Calculated outward shift of the neighbours and maximum shift of a host atom of point defects in crystals that contain germanium

Calculated values of the outward shift of the neighbours and maximum shift of a host atom are given below for 6 point defects in crystals that contain germanium. They were obtained with PBEsol, using the unnamed code.

```
crystal,crystal structure,defect,mean outward shift of neighbours (Å),max. shift of a host atom (Å)
Ge3Sn,P6_3mc,"Sn vacancy, cell of 31 atoms",-0.527,0.58
Ge2SeS,–,"S vacancy, sheet, cell of 31 atoms",-0.347,0.47
CoNi3Si3Ge,Pm,"Ge-on-Ni antisite (next to 2 Co, 2 Ge, 2 Ni and 4 Si), cell of 32 atoms",0.065,0.24
GePbC2,P3m1,"Pb vacancy (site 1 of 2), cell of 31 atoms",-0.044,0.14
GeSn4Te5,R-3m,"Sn-on-Te antisite (site 1 of 3), cell of 30 atoms",-0.133,0.14
GePb4C3,P-4m2,"Pb vacancy (next to 4 C), cell of 31 atoms",0.080,0.10
```

Among the crystals listed, the Pb vacancy in GePb4C3 has the largest outward shift of the neighbours, at 0.080 Å, whereas the smallest outward shift of the neighbours, −0.527 Å, belongs to the Sn vacancy in Ge3Sn. A tendency is seen for the outward shift of the neighbours to decrease as the maximum shift of a host atom increases: crystals with a larger maximum shift of a host atom mostly show a smaller outward shift of the neighbours. The tendency does not hold for the Ge-on-Ni antisite in CoNi3Si3Ge and the Sn-on-Te antisite in GeSn4Te5. Here the Ge-on-Ni antisite in CoNi3Si3Ge has the larger maximum shift of a host atom (0.24 Å, against 0.14 Å for the Sn-on-Te antisite in GeSn4Te5), but its outward shift of the neighbours, 0.065 Å, is larger than the −0.133 Å found for the Sn-on-Te antisite in GeSn4Te5.